Table of density and mean nearest-neighbour distance: crystals that contain tellurium

Here we compare 7 crystals that contain tellurium by their density and mean nearest-neighbour distance. The values are not measured but calculated, with r2SCAN+rVV10 in VASP. Unlike the other columns, the mean atomic mass was not calculated but taken from the formula.

```
crystal     structure  density (g/cm³)  mean nearest-neighbour distance (Å)  mean atomic mass (u)
SnPbTe2          Amm2             7.35                                2.964                145.28
ZrWTe4           P2/m             7.86                                2.784                130.91
Sn2Te            Cmcm             5.58                                2.805                121.67
WMo3Te5Se3         Pm             7.73                                2.614                112.22
In8Te6SeS        Cmm2             6.01                                2.899                112.20
Zn2TeSe         P-4m2             5.55                                2.511                 84.33
BeTe            P-3m1             4.79                                2.457                 68.31
```

By and large, density and mean atomic mass rise together in this table, with a higher density usually meaning a higher mean atomic mass. An exception is ZrWTe4: its density is higher than that of SnPbTe2 (7.86 g/cm³ against 7.35 g/cm³), yet its mean atomic mass is lower (130.91 u against 145.28 u). Although the atoms of SnPbTe2 are heavier on average than those of ZrWTe4, SnPbTe2 has the lower density. The reason is its larger volume per atom, 32.81 Å³ compared with 27.67 Å³, since density equals mean atomic mass over volume per atom. The density of Sn2Te (5.58 g/cm³) is close to that of Zn2TeSe (5.55 g/cm³). Their mean atomic mass, however, differs clearly: 121.67 u against 84.33 u. No crystal in the table exceeds ZrWTe4 in density, which reaches 7.86 g/cm³ there, and none falls below BeTe, at 4.79 g/cm³.